Listed here are 12 crystals that contain silver with their band gaps, calculated at the mBJ level using VASP 6.6.1. All structures had first been relaxed using HSE06. Unlike the other columns, the mean atomic mass was not calculated but derived from the formula of each crystal.

```
crystal,band gap (eV),mean atomic mass (u)
AlAgO2 (R-3m),2.3,42
ScAgO2 (R-3m),2.9,46
Mg4GaInAg2S8 (Amm2),3.0,47
GaAgO2 (R-3m),1.7,52
Ag2MoO4 (spinel),3.2,54
AlGaAg2S4 (P3m1),2.1,55
LaGa2Ag3O6 (C2/m),1.9,58
LiAl2AgSe4 (I-4),3.0,61
La2GaAg3O6 (C2/m),2.7,64
GaCd2AgS4 (I-42m),2.3,66
LaAgO2 (R-3m),3.5,70
In2Ag2TeSe3 (C2),1.0,101
```

At 3.5 eV, the band gap of LaAgO2 is the largest in the set. The smallest band gap belongs to In2Ag2TeSe3, with 1.0 eV. The mean atomic mass does not follow the band gap in any evident way here.